Calculations with LDA in CP2K 2026.2 gave the maximum atomic spin moment and gap between filled and empty levels of the 8 point defects in crystals that contain caesium listed here. These calculations started from structures that had already been relaxed with PBEsol.

| crystal | crystal structure | defect | max. spin moment of an atom (μB) | gap between filled and empty levels (eV) |
|---|---|---|---|---|
| CsCuO | Cmcm | Co-doped, cell of 36 atoms | 0.0 | 0.00 |
| CsBrF4 | Immm | Cs vacancy, cell of 23 atoms | 0.2 | 0.00 |
| CsGeBr3 | R3m | Al-doped, cell of 35 atoms | 0.3 | 0.00 |
| CsAlO2 | Fd-3m | Sn-doped, cell of 32 atoms | 0.6 | 0.00 |
| CsAgO | I4/mmm | P-doped, cell of 36 atoms | 0.7 | 0.42 |
| CsHClF | Ima2 | O-doped, cell of 32 atoms | 0.8 | 0.88 |
| Cs2MnS2 | Ibam | 12.5% P | 4.6 | 0.02 |
| Cs2MnCl4 | I4/mmm | O interstitial, cell of 29 atoms | 4.7 | 1.61 |

As a tendency, the gap between filled and empty levels was larger for crystals with a larger maximum atomic spin moment. One exception was Cs2MnS2 with 12.5% P: its maximum atomic spin moment was larger than that of P-doped CsAgO (4.6 μB against 0.7 μB), yet its gap between filled and empty levels was smaller (0.02 eV against 0.42 eV).